For 15 germanium vacancies, the maximum shift of a host atom and defect formation energy given here were obtained from calculations with LDA, performed in CP2K 2026.2.

```
crystal,crystal structure,defect,max. shift of a host atom (Å),defect formation energy (eV)
Si7Ge3,C2,"Ge vacancy (site 2 of 2), cell of 39 atoms",0.515,3.597
Si5Ge3,P3m1,"Ge vacancy (site 2 of 3), cell of 31 atoms",0.411,3.398
Si5Ge5Pb2,P3m1,"Ge vacancy (site 3 of 5), cell of 35 atoms",1.067,3.381
SiGe,Imm2,"Ge vacancy, −1% biaxial strain in the (001) plane, cell of 31 atoms",0.363,3.362
Si7Ge,R3m,"Ge vacancy, cell of 31 atoms",0.292,3.312
Si4Ge3Sn,P3m1,"Ge vacancy (next to 4 Si), cell of 31 atoms",0.352,3.236
Si3Ge5,P3m1,"Ge vacancy (site 5 of 5), cell of 31 atoms",0.308,3.201
SiGe5,Imm2,"Ge vacancy (next to 2 Ge and 2 Si), cell of 29 atoms",0.382,3.181
Ge,diamond,"Ge vacancy, cell of 31 atoms",0.346,2.698
Si2GeSn,Pmm2,"Ge vacancy, cell of 31 atoms",0.491,2.350
Ge3Sn,Cm,"Ge vacancy (site 8 of 9), cell of 23 atoms",0.543,2.219
SiGe7,R3,"Ge vacancy (site 2 of 3), cell of 31 atoms",0.920,1.361
GaGe3BiTe6,R3m,"Ge vacancy (site 2 of 3), cell of 32 atoms",0.203,1.018
ScGe2SbTe5,P3m1,"Ge vacancy (site 2 of 2), cell of 35 atoms",0.439,0.471
Si5Ge3SnC3,Cm,"Ge vacancy (site 2 of 3), cell of 23 atoms",1.790,0.267
```

Within this table, the defect formation energy and the maximum shift of a host atom show no clear relation to each other. The 11 crystals that contain silicon have a mean defect formation energy of 2.786 eV, while the remaining crystals have a mean of 1.601 eV. Energies are given for neutral defects, with the pure elements serving as the reference for atoms added or removed.